Calculated maximum atomic spin moment and mean nearest-neighbour distance of single layers

For 7 single layers, we report the maximum atomic spin moment and mean nearest-neighbour distance as obtained from calculations with PBEsol, run in GPAW.

```
crystal   max. spin moment of an atom (μB)  mean nearest-neighbour distance (Å)
CrPbTe3                                2.7                                 2.75
CoNi2Cl6                               2.4                                 2.36
CrCoCl6                                2.6                                 2.24
VFeCl6                                 3.6                                 2.34
TaCrS4                                 2.3                                 2.37
NiI2                                   1.2                                 2.69
NiPS3                                  1.1                                 2.12
```

The maximum atomic spin moments do not follow the mean nearest-neighbour distances in any clear way across this set. A close match in mean nearest-neighbour distance does not imply a close match in maximum atomic spin moment, as the comparison of CoNi2Cl6 and VFeCl6 shows: their mean nearest-neighbour distances are 2.36 Å and 2.34 Å, their maximum atomic spin moments 2.4 μB and 3.6 μB. The mean nearest-neighbour distance is largest for CrPbTe3, with 2.75 Å, and smallest for NiPS3, with 2.12 Å.